Using PBE as implemented in the unnamed plane-wave code, we obtain the net spin moment per atom and volume per atom of 10 crystals of space group I-4m2, shown in the table.

```
crystal     net moment per atom (μB)  volume per atom (Å³)
FeCoB2                           0.4                  7.94
TiNbO4                           0.1                 12.56
HfCoNiSi2                        0.2                 13.56
GdPdRuSi2                        1.4                 16.96
MnNiSb                           0.0                 17.37
CaCoAgAs2                        0.0                 19.13
MnS                              0.0                 20.57
MnAuSb                           0.0                 22.28
GdGeSn                           2.3                 25.97
LaGdGe2Sn2                       1.2                 26.91
```

For the 3 crystals that contain gadolinium, we find a mean net spin moment per atom of 1.6 μB. The remaining crystals average 0.1 μB. Across the table, the net spin moment per atom does not follow the volume per atom in any clear way.